## Computed minimum direct gaps for a set of crystals of space group R3m

Using LDA calculations run in VASP, the minimum direct gaps were determined for 9 crystals of space group R3m. The results are shown below. All structures entering these calculations had previously been relaxed with PBEsol. The mean atomic mass given in the table is not a calculated result but follows directly from the chemical formula.

```
crystal     mean atomic mass (u)  minimum direct gap (eV)
AlGa2In2P5                 55.09                      0.8
Al2Ga3As5                  63.77                      0.7
LiMg5O3F5                  19.39                      3.8
Si11Ge3                    37.63                      0.9
Al2Ga3Sb5                  87.19                      0.3
ZnCdTe2                   108.25                      0.6
Al2Ga3P5                   41.80                      1.7
ZnCdSeS                    72.21                      0.6
SiC                        20.05                      1.9
```

The mean atomic mass and the minimum direct gap broadly move in opposite directions. Where the mean atomic mass is higher, the minimum direct gap is usually smaller. A counterexample is provided by ZnCdTe2, whose mean atomic mass of 108.25 u is higher than the 87.19 u of Al2Ga3Sb5, while its minimum direct gap of 0.6 eV is larger than that of Al2Ga3Sb5, which is 0.3 eV.